For 12 crystals that contain gold, the elastic constant C44 and bulk modulus given here were calculated with PBE, using VASP.

```
crystal                C44 (GPa)  bulk modulus (GPa)
Ta3Au (Pm-3n)               41.5                 203
Ni3Au (Cu3Au type)          93.7                 177
Li2AgAu (Heusler)           34.7                  50
CuAu (P4/mmm)               54.6                 141
AgAu (R-3m)                 25.6                 114
AlGaAu (half-Heusler)       35.2                  85
Ga2Au (antifluorite)        21.8                  70
Zn2AgAu (Heusler)           51.7                 105
Zr4CoAu (I422)              23.4                 125
CsKAu2 (P4/mmm)              6.9                  13
NiAu (P4/mmm)               92.2                 160
AuBi2 (fluorite)             3.2                  65
```

Ni3Au shows the highest elastic constant C44 in the table (93.7 GPa), while the lowest belongs to AuBi2 (3.2 GPa). Where the elastic constant C44 is higher, the bulk modulus is mostly higher as well. Not every pair follows the pattern. For AlGaAu and Zr4CoAu, the elastic constants C44 are 35.2 GPa and 23.4 GPa, so AlGaAu has the higher elastic constant C44, yet the bulk moduli are 85 GPa and 125 GPa, and the bulk modulus of AlGaAu is the lower one.